### Crystals of space group Cmmm: mean nearest-neighbour distance, maximum atomic spin moment and density

Calculations with GPAW 26.7.0 at the PBEsol level have now been completed for 15 crystals of space group Cmmm, and the table gives their mean nearest-neighbour distance, maximum atomic spin moment and density. Mean atomic masses were taken from the formulas, not from the calculations.

\begin{tabular}{lrrrr}
\hline
crystal & mean atomic mass (u) & mean nearest-neighbour distance (Å) & max. spin moment of an atom (μB) & density (g/cm³) \\
\hline
Mn3Zn2Au & 82.09 & 2.6519 & 3.2 & 9.852 \\
Fe3Pd & 68.49 & 2.5976 & 2.7 & 9.113 \\
Co3Pd & 70.80 & 2.5426 & 1.8 & 10.060 \\
Ni3Pd & 70.62 & 2.5348 & 0.8 & 10.102 \\
HfVSe4 & 90.89 & 2.5019 & 1.3 & 6.584 \\
Fe2CoRh & 68.38 & 2.4803 & 2.9 & 9.373 \\
Fe2Sn & 76.80 & 2.4737 & 1.7 & 9.094 \\
FeSiGe & 52.19 & 2.4322 & 1.1 & 6.678 \\
NbCrS4 & 45.52 & 2.3278 & 2.1 & 4.129 \\
MnNiF4 & 31.60 & 2.0222 & 4.3 & 4.414 \\
ZnCoF4 & 33.38 & 2.0111 & 2.6 & 4.800 \\
HfTi2TaO8 & 48.60 & 1.9938 & 0.3 & 7.124 \\
HfTi2NbO8 & 41.26 & 1.9908 & 0.2 & 6.084 \\
BaNi3O4 & 47.18 & 1.9698 & 0.7 & 5.437 \\
Fe2Ni2N & 48.62 & 1.8781 & 2.1 & 8.085 \\
\hline
\end{tabular}

In general, the density is higher where the mean atomic mass is higher, with some exceptions. For HfVSe4 and Fe2CoRh, things go the other way: HfVSe4 leads in mean atomic mass with 90.89 u against 68.38 u, but its density is lower, at 6.584 g/cm³ compared with 9.373 g/cm³.

The lower density of HfVSe4 compared with Fe2CoRh comes from the volume per atom, 22.922 Å³ against 12.114 Å³. That outweighs the heavier atoms of HfVSe4, since density is mean atomic mass divided by volume per atom. Taking the 3 crystals that contain palladium separately, their mean density is 9.758 g/cm³, and that of the others 6.804 g/cm³. Ranked by density, Ni3Pd stands at the top with 10.102 g/cm³ and NbCrS4 at the bottom with 4.129 g/cm³.